## Table of band gaps for crystals of space group P1

Calculations with RPBE in GPAW gave the band gaps of the 8 crystals of space group P1 listed here. The crystal structures had been relaxed beforehand with PBEsol. Unlike the other columns, the mean atomic mass was derived from the formula rather than calculated.

| crystal | band gap (eV) | mean atomic mass (u) |
|---|---|---|
| SiGe2SnO8 | 3.534 | 35.00 |
| Al3Sb5As4P4 | 0.159 | 69.58 |
| TaNbN | 0.000 | 95.95 |
| Mg4SiGeSn2N8 | 1.932 | 34.21 |
| BaPb2As2O8 | 3.345 | 63.81 |
| Ta4Nb2CN2 | 0.000 | 105.52 |
| AlGaInSb3 | 0.420 | 96.13 |
| Zr3HfO8 | 3.575 | 48.35 |

A higher mean atomic mass mostly went together with a smaller band gap. Compared with Mg4SiGeSn2N8, Zr3HfO8 had a higher mean atomic mass, 48.35 u against 34.21 u, but a larger band gap, 3.575 eV against 1.932 eV, contrary to the tendency. Divided into the 3 crystals that contain oxygen and the remaining ones, the table gave mean values of band gap of 3.485 eV and 0.502 eV. As is usual with RPBE, the calculated band gaps were expected to be smaller than measured values.